Table of work function and density of states near the Fermi level for films that contain zirconium

What follows is a table of work function and density of states near the Fermi level for 12 films that contain zirconium, computed with revPBE in SIESTA. The crystal structures themselves had been relaxed beforehand with a different method, PBEsol.

```
crystal         crystal structure                     film  work function (eV)  DOS within 0.2 eV of the Fermi level (states/eV per atom)
ZrTiCoSi2(100)              I-4m2                    3.8 Å                3.21                                                      0.939
ZrPtSi2(010)               Pmc2_1                    6.9 Å                2.27                                                      0.653
ZrVP(100)                    Pnma                   13.1 Å                4.12                                                      0.633
ZrTi2N2O(110)                I4mm                    4.4 Å                1.73                                                      0.544
Zr2CS(11-20)             P6_3/mmc                    6.8 Å                2.89                                                      0.519
ZrHfN2(11-20)               P-6m2                    9.4 Å                3.12                                                      0.500
ZrHfTiN3(010)                Imm2                    8.9 Å                1.93                                                      0.446
Sc2ZrN3(110)                    –  10 Å, Zr at the surface                2.21                                                      0.378
Zr2AlN3(001)               I4/mmm                    6.7 Å                1.37                                                      0.359
ZrVC2(001)                      –    9 Å, V at the surface                4.34                                                      0.325
ZrN(10-10)              NiAs type                    5.5 Å                3.20                                                      0.222
ZrHfC2(001)                     –   9 Å, Hf at the surface                3.70                                                      0.156
```

The work function ranges from 1.37 eV for Zr2AlN3(001) up to 4.34 eV for ZrVC2(001). The work function does not follow the density of states near the Fermi level in any obvious way in this set. Averaged over the 6 crystals that contain nitrogen, the work function is 2.26 eV. For the remaining crystals the mean is 3.42 eV.